# Table of density of states near the Fermi level, work function and surface energy for films with (001) faces

Using the unnamed code with r2SCAN, the density of states near the Fermi level, work function and surface energy were calculated for 7 films with (001) faces. The table shows the results.

| crystal | crystal structure | film | DOS within 0.2 eV of the Fermi level (states/eV per atom) | work function (eV) | surface energy (J/m²) |
|---|---|---|---|---|---|
| Pd(001) | fcc | 9.8 Å | 1.9 | 5.081 | 1.76 |
| AlCo(001) | P2_13 | 6.9 Å | 1.0 | 4.535 | 2.47 |
| Ta4InTe4Se4(001) | F-43m | 5.6 Å | 0.7 | 4.683 | 0.32 |
| NiSi(001) | Pnma | 11.3 Å | 0.4 | 4.502 | 2.10 |
| Cu(001) | fcc | 3.6 Å | 0.3 | 4.668 | 1.76 |
| Hf3CN2(001) | Immm | 14.5 Å | 0.3 | 2.798 | 2.70 |
| Pt(001) | fcc | 7.9 Å | 1.7 | 5.695 | 2.06 |

A higher surface energy mostly goes with a smaller work function in this table. Compare Pt(001) with Ta4InTe4Se4(001). The surface energy of Pt(001) is higher (2.06 J/m² against 0.32 J/m²), while its work function is larger (5.695 eV against 4.683 eV).